Table of defect formation energy and maximum shift of a host atom for lithium interstitials

The following values of defect formation energy and maximum shift of a host atom were obtained from PBE calculations in VASP for 6 lithium interstitials.

```
crystal	crystal structure	defect	defect formation energy (eV)	max. shift of a host atom (Å)
CdS	I-4m2	Li interstitial, −0.5% biaxial strain in the (001) plane, cell of 33 atoms	-0.483	0.127
SiO2	C2	Li interstitial, cell of 25 atoms	1.148	0.160
HfTi3O8	P2	Li interstitial, cell of 25 atoms	-0.671	0.160
ZrHfO4	Pc	Li interstitial, cell of 25 atoms	1.111	0.189
AgSbTe2	R-3m	Li interstitial, cell of 29 atoms	-0.639	0.221
BaPt2S3	P4_12_12	Li interstitial, cell of 25 atoms	-0.033	0.845
```

Within this table, the defect formation energy and the maximum shift of a host atom appear to be unrelated.

The energies listed are those of neutral defects, with the pure elements as the reservoir for exchanged atoms.